This table lists the maximum shift of a host atom and gap between filled and empty levels of 11 selenium vacancies in crystals that contain sulfur, calculated with PBEsol in GPAW 26.7.0.

| crystal | crystal structure | defect | max. shift of a host atom (Å) | gap between filled and empty levels (eV) |
|---|---|---|---|---|
| PtSeS | – | Se vacancy, sheet, cell of 35 atoms | 0.134 | 0.87 |
| Mg4TeSeS2 | Cmmm | Se vacancy, cell of 31 atoms | 0.141 | 0.66 |
| SnPb3TeSe2S | Pmmm | Se vacancy, cell of 31 atoms | 0.281 | 0.00 |
| Ga6Te2Se3S | – | Se vacancy (site 2 of 2), sheet, cell of 35 atoms | 0.314 | 0.75 |
| HfSeS | – | Se vacancy (site 1 of 3), sheet, cell of 26 atoms | 0.318 | 0.00 |
| ZrSnSe2S2 | Cc | Se vacancy (next to 2 Sn and 1 Zr), cell of 23 atoms | 0.348 | 0.00 |
| Ge8TeSe6S | P1 | Se vacancy (site 2 of 6), cell of 31 atoms | 0.497 | 0.00 |
| Zn2SeS | P3m1 | Se vacancy (site 2 of 3), cell of 35 atoms | 0.501 | 1.49 |
| Ga8Se7S | – | Se vacancy (site 1 of 3), sheet, cell of 31 atoms | 0.524 | 0.94 |
| InCuSeS | Pmm2 | Se vacancy, cell of 31 atoms | 0.532 | 0.36 |
| Sn3Se2S4 | – | Se vacancy, sheet, cell of 26 atoms | 0.553 | 0.66 |

The maximum shift of a host atom does not follow the gap between filled and empty levels in any evident way within this set.